**Computed mean nearest-neighbour distance and Young's modulus of crystals that contain strontium**

We calculated the mean nearest-neighbour distance and Young's modulus of 7 crystals that contain strontium with MACE-MPA-0+D3(BJ) in MACE. The table reports the results.

\begin{tabular}{lrrr}
\hline
crystal & structure & mean nearest-neighbour distance (Å) & Young's modulus (GPa) \\
\hline
SrS & rock salt & 2.9940 & 87.0 \\
Sr6GeSnO2 & Pmma & 2.7178 & 96.0 \\
SrCa2O3 & Immm & 2.3314 & 98.0 \\
SrTi2SnO6 & Fm-3m & 2.1232 & 260.4 \\
SrCaTi2O6 & Fm-3m & 2.1067 & 275.0 \\
SrMnSeO6 & P312 & 1.9141 & 126.4 \\
Sr3Si6N2O12 & P-3 & 1.7670 & 101.8 \\
\hline
\end{tabular}

The mean nearest-neighbour distance ranges from 1.7670 Å for Sr3Si6N2O12 to 2.9940 Å for SrS. The mean nearest-neighbour distance and the Young's modulus broadly run in opposite directions. SrTi2SnO6 and Sr3Si6N2O12 form an exception. The mean nearest-neighbour distance of SrTi2SnO6 (2.1232 Å) is larger than that of Sr3Si6N2O12 (1.7670 Å). Even so, the Young's modulus of SrTi2SnO6 (260.4 GPa) is higher than that of Sr3Si6N2O12 (101.8 GPa).